### Table of Fermi velocity and density of states near the Fermi level for crystals that contain germanium

This entry collects Fermi velocity and density of states near the Fermi level of 6 crystals that contain germanium, each obtained with PBE in Quantum ESPRESSO. The crystal structures were relaxed beforehand with PBEsol.

```
crystal                mean Fermi velocity (×10⁵ m/s)  DOS within 0.2 eV of the Fermi level (states/eV per atom)
CuGe2 (I4/mmm)                                   9.60                                                      0.402
AuGe2 (fluorite)                                 8.62                                                      0.520
GePb2C (R3m)                                     8.60                                                      0.406
GeSiC2 (Pmm2)                                    7.53                                                      0.263
WGe2 (I4/mmm)                                    4.65                                                      0.275
NiReGe (half-Heusler)                            1.62                                                      1.512
```

Knowing the Fermi velocity of a crystal here says little about its density of states near the Fermi level. Among these crystals, the highest Fermi velocity belongs to CuGe2 and the lowest Fermi velocity to NiReGe.